# Computed defect formation energy and outward shift of the neighbours for hafnium vacancies

These are calculated values, not measured ones: defect formation energy and outward shift of the neighbours for 14 hafnium vacancies, computed with PET-OMat-S using UPET.

| crystal | crystal structure | defect | defect formation energy (eV) | mean outward shift of neighbours (Å) |
|---|---|---|---|---|
| Hf6NiSb2 | P-62m | Hf vacancy (14-fold site), cell of 26 atoms | 2.5 | -0.056 |
| Hf2TiS6 | – | Hf vacancy, sheet, cell of 35 atoms | 8.6 | -0.048 |
| ZrHfTi2N4 | Pmm2 | Hf vacancy, cell of 31 atoms | 3.6 | 0.099 |
| Hf2Ti2NbN5 | Imm2 | Hf vacancy (site 1 of 2), cell of 49 atoms | 2.4 | 0.046 |
| Ba2ZrHfO6 | Fm-3m | Hf vacancy, cell of 39 atoms | 16.1 | 0.102 |
| HfMoC | P3m1 | Hf vacancy, cell of 26 atoms | 4.6 | 0.103 |
| Hf4N3 | R3m | Hf vacancy (site 1 of 4), cell of 27 atoms | 3.1 | 0.100 |
| HfTaNb2C3 | R3m | Hf vacancy, cell of 27 atoms | 3.7 | 0.004 |
| ZrHf2TiSi8 | C222 | Hf vacancy, cell of 23 atoms | 3.7 | -0.089 |
| Hf2SiSnO8 | I-4m2 | Hf vacancy (8-fold site), cell of 23 atoms | 17.2 | 0.268 |
| ZrHfO4 | Cmmm | Hf vacancy, cell of 23 atoms | 17.0 | 0.261 |
| Hf5NbAl2C4 | P3m1 | Hf vacancy (site 3 of 5), cell of 35 atoms | 5.0 | 0.130 |
| HfIN | – | Hf vacancy, sheet, cell of 23 atoms | 8.7 | 0.171 |
| Hf2SiGeO8 | I-4 | Hf vacancy (site 1 of 2), cell of 23 atoms | 16.4 | 0.204 |

- There is a tendency for the outward shift of the neighbours to be larger where the defect formation energy is higher.
- The Hf vacancy in Hf2TiS6 has a higher defect formation energy than the Hf vacancy in Hf4N3 (8.6 eV vs. 3.1 eV), yet the outward shift of the neighbours of the Hf vacancy in Hf2TiS6 is smaller: -0.048 Å vs. 0.100 Å.
- The Hf vacancy in ZrHf2TiSi8 and the Hf vacancy in Hf2Ti2NbN5 are another exception: the Hf vacancy in ZrHf2TiSi8 has the higher defect formation energy (3.7 eV against 2.4 eV), yet its outward shift of the neighbours is smaller, at -0.089 Å compared with 0.046 Å for the Hf vacancy in Hf2Ti2NbN5.
- Of all entries, the Hf vacancy in Hf2SiSnO8 has the largest outward shift of the neighbours (0.268 Å), while the outward shift of the neighbours of the Hf vacancy in ZrHf2TiSi8 is smallest (-0.089 Å).
- Averaged over the 4 entries that contain oxygen, the outward shift of the neighbours is 0.209 Å. The remaining crystals average 0.046 Å.

These are neutral defects, and the energies assume exchange of atoms with the pure elements.